### Crystals of space group P-43m that contain sulfur: formation energy and lattice parameter a

To get a feel for how such data can be read, we start from a table of 16 crystals of space group P-43m that contain sulfur. Their formation energy and lattice parameter a were calculated with PBEsol in the unnamed plane-wave code.

| crystal | formation energy (eV/atom) | a (Å) |
|---|---|---|
| Pa4S7O | -1.78 | 6.292 |
| Be4S3O | -1.36 | 4.585 |
| Mg3ZnS4 | -1.26 | 5.578 |
| Li3NbS4 | -1.13 | 6.018 |
| Li3VS4 | -1.10 | 5.888 |
| MgZn3S4 | -0.97 | 5.430 |
| Li3CrS4 | -0.91 | 5.851 |
| Be3CuS4 | -0.82 | 4.918 |
| ZnCd3S4 | -0.68 | 5.705 |
| BeCu3S4 | -0.43 | 5.051 |
| Cd4Te3S | -0.42 | 6.322 |
| HgPb3S4 | -0.25 | 6.372 |
| Cu4SO | -0.21 | 4.533 |
| Hg4TeS3 | -0.16 | 6.037 |
| Ag4SO | -0.02 | 5.002 |
| Au4SO | 0.03 | 4.939 |

Reading down the column, we find that the formation energy is highest for Au4SO, at 0.03 eV/atom, and lowest for Pa4S7O, at -1.78 eV/atom. Knowing the formation energy of a crystal in this table does not tell us much about its lattice parameter a, since the two show no clear relation here. Going down a group of the periodic table, the formation energy grows steadily in the series Cu4SO -0.21 eV/atom, Ag4SO -0.02 eV/atom, Au4SO 0.03 eV/atom.